Calculated band gaps of crystals of space group R-3

Using FLEUR, the band gaps were calculated at the PW91 level for 9 crystals of space group R-3, and the values are summarised in the following table. Structural relaxation had been performed separately, using PBE, before the properties were calculated. It should be borne in mind that the mean atomic mass is determined by the formula and not by the calculations.

| crystal | band gap (eV) | mean atomic mass (u) |
|---|---|---|
| Mn5CuSe6 | 0.000 | 67.7 |
| Ni5CuSe6 | 0.000 | 69.2 |
| PdPt3Sb8 | 0.000 | 138.8 |
| TaNbAg2O6 | 1.553 | 58.6 |
| Li2TaNbO6 | 2.818 | 38.4 |
| Li2TaSbO6 | 2.996 | 41.3 |
| TiZnO3 | 3.037 | 32.2 |
| MgGeO3 | 3.657 | 29.0 |
| AlGaO3 | 3.761 | 28.9 |

In general, the mean atomic mass tends to be lower where the band gap is larger. Li2TaSbO6 and Li2TaNbO6 depart from this pattern: with 2.996 eV against 2.818 eV, Li2TaSbO6 has the larger band gap, yet its mean atomic mass of 41.3 u is higher than the 38.4 u found for Li2TaNbO6. Of the crystals in the table, 6 contain oxygen. Their mean band gap is 2.970 eV, whereas the remaining crystals average 0.000 eV.

Calculations with PW91 usually give band gaps smaller than the measured ones, and the values here should be read with this in mind. The calculations say nothing about the synthesisability of these crystals, some of which have been proposed only on paper.